# Calculated minimum direct gaps of crystals that contain oxygen

Below are 19 crystals that contain oxygen. Their minimum direct gaps were calculated using rSCAN as implemented in GPAW. The crystal structures had been relaxed beforehand with PBEsol. The mean atomic mass is not a calculated result but follows from the formula.

| crystal | mean atomic mass (u) | minimum direct gap (eV) |
|---|---|---|
| Ag2O (Pn-3m) | 77.25 | 0.3 |
| TiSnPb2O6 (P4mm) | 67.70 | 2.7 |
| La2O3 (P-3m1) | 65.16 | 4.3 |
| YTaO4 (P-4m2) | 55.64 | 3.3 |
| NaLiLu2O4 (I-4m2) | 55.48 | 4.7 |
| LuGa2InO6 (Cm) | 52.52 | 2.6 |
| MgZnCd2O4 (Pm) | 47.31 | 1.0 |
| ScGaCu2O4 (P-3m1) | 38.22 | 2.0 |
| SnSiO4 (Cmmm) | 35.13 | 2.9 |
| ZrTiO4 (I-4m2) | 33.85 | 2.9 |
| MgZnO2 (R3m) | 30.42 | 2.2 |
| KClO3 (R3m) | 24.51 | 5.5 |
| ScPO4 (I4_1/amd) | 23.32 | 5.5 |
| Al2O3 (R-3c) | 20.39 | 7.0 |
| MgO (zinc blende) | 20.15 | 4.3 |
| SiO2 (P4_12_12) | 20.03 | 6.3 |
| KPH2SO3 (Cm) | 19.02 | 5.3 |
| LiAlO2 (P4_12_12) | 16.48 | 5.5 |
| BeO (wurtzite) | 12.51 | 8.5 |

In most cases a crystal with a higher mean atomic mass has a smaller minimum direct gap. Compare La2O3 and MgZnO2: 65.16 u against 30.42 u for the mean atomic mass, but 4.3 eV against 2.2 eV for the minimum direct gap, so the minimum direct gap of La2O3 is larger despite its higher mean atomic mass. Of these crystals, BeO has the largest minimum direct gap, at 8.5 eV, whilst Ag2O has the smallest minimum direct gap, at 0.3 eV. Calculations of this kind do not show whether all of these crystals can be made, and some exist only on paper.